The elastic constant C44, volume per atom and shear modulus given here for 12 crystals that contain magnesium came from PET-OMAD-S calculations run in UPET.

```
crystal      structure  C44 (GPa)  volume per atom (Å³)  shear modulus (GPa)
Mg3ZnSn2O8        R-3m         73                 11.35                79.22
MgPd            P4/mmm         65                 15.53                37.62
SrMg4Si3        P4/mmm         42                 21.65                38.51
MgCdC2O6           R-3         41                 10.30                47.88
MgZnO2            P3m1         40                 11.87                40.64
MgTe2             Pa-3         24                 28.55                23.85
LuMg6Sc          P-6m2         22                 22.91                24.14
MgZnBeTe3         P3m1         16                 27.64                19.86
MgCd5Te3Se3       P3m1         11                 30.93                13.23
MgSe          wurtzite         10                 26.15                11.25
LaMg2Ag        Heusler          8                 23.63                 6.98
CaMgTe2           P3m1          3                 38.06                 4.81
```

Where the volume per atom was larger, the shear modulus was mostly lower. MgTe2 and LaMg2Ag did not fit this. The volume per atom of MgTe2 was larger (28.55 Å³ against 23.63 Å³), but its shear modulus, 23.85 GPa, was higher than the 6.98 GPa of LaMg2Ag.